## Crystals that contain tin: band gap and effective electron mass

The numbers below are calculated, not measured: band gap and effective electron mass for 19 crystals that contain tin, obtained with optB86b-vdW in VASP. Before these calculations, the structures had been relaxed with a different method, PBEsol. Whether every one of these crystals can be made is a separate question that these calculations do not answer. Some exist only on paper.

```
crystal       structure  band gap (eV)  electron mass (mₑ)
Si4GeSnO12         C222           3.62                0.80
Si3SnO8             R3m           3.17                0.73
Ba2GeSnF12         C2/m           5.36                0.71
SnSiO4             P2_1           3.11                0.57
Sr2ZrSnO6          C2/m           4.02                0.51
Mg5Sn2O7           C2/m           1.10                0.40
Mg2SnS3            Immm           0.96                0.39
SnPb5O8        P4_22_12           1.42                0.37
TiSnPb2O6          Amm2           2.30                0.36
Sn3O4          P4_2/mbc           1.44                0.31
Mg2SiSnN4            Pc           2.29                0.27
Sn9Pb3O16          C222           0.30                0.27
Mg4SiGeSn2N8         P1           2.11                0.24
SiSn3O8            Pmm2           1.36                0.23
KLaSn2O6         P4/mmm           1.64                0.22
Mg2GeSnN4            Pc           1.85                0.20
Ge3Sn3N8            P-6           0.76                0.16
Tl2SnPbIBr5        Pmmm           0.56                0.13
SnC              P6_3mc           0.90                0.09
```

Of all the entries, SnC has the smallest effective electron mass (0.09 mₑ), while Si4GeSnO12 has the largest (0.80 mₑ). Looking down the columns, crystals with a larger effective electron mass usually also show a larger band gap.

Compare Mg5Sn2O7 with Mg4SiGeSn2N8. Although Mg5Sn2O7 has the larger effective electron mass, 0.40 mₑ against 0.24 mₑ, its band gap of 1.10 eV is smaller than that of Mg4SiGeSn2N8, 2.11 eV. Among the 4 crystals that contain nitrogen, the mean effective electron mass is 0.22 mₑ. The remaining crystals give 0.41 mₑ.